# Degree of spin polarisation near the Fermi level and maximum atomic spin moment for a set of crystals of space group I4/m

Below are degree of spin polarisation near the Fermi level and maximum atomic spin moment of 10 crystals of space group I4/m, calculated with r2SCAN using VASP. Before these calculations, all structures had been relaxed with PBEsol.

| crystal | degree of spin polarisation (%) | max. spin moment of an atom (μB) |
|---|---|---|
| MnAu4 | 5.3 | 4.168 |
| Sr2ZrRuO6 | 100.0 | 1.459 |
| Co4Rh | 65.5 | 1.942 |
| HfRuPb2O6 | 100.0 | 1.418 |
| Fe4Ni | 60.0 | 2.744 |
| RuGePb2O6 | 98.7 | 1.369 |
| Sr2HfRuO6 | 100.0 | 1.448 |
| TiRuPb2O6 | 100.0 | 1.439 |
| VW4N5 | 54.6 | 2.062 |
| RuSnPb2O6 | 98.5 | 1.429 |

The largest maximum atomic spin moment in the table belongs to MnAu4, at 4.168 μB, and the smallest to RuGePb2O6, at 1.369 μB. Crystals with a higher degree of spin polarisation near the Fermi level mostly have a smaller maximum atomic spin moment. Compare Sr2ZrRuO6 with RuSnPb2O6. Sr2ZrRuO6 has the higher degree of spin polarisation near the Fermi level, 100.0 % against 98.5 %, and still its maximum atomic spin moment of 1.459 μB is larger than the 1.429 μB of RuSnPb2O6. Sr2HfRuO6 and RuGePb2O6 are another exception. Sr2HfRuO6 has the higher degree of spin polarisation near the Fermi level (100.0 % against 98.7 %), yet its maximum atomic spin moment is larger, at 1.448 μB compared with 1.369 μB. Split by whether they contain oxygen, the crystals differ in mean maximum atomic spin moment: 1.427 μB for those 6, 2.729 μB for the others.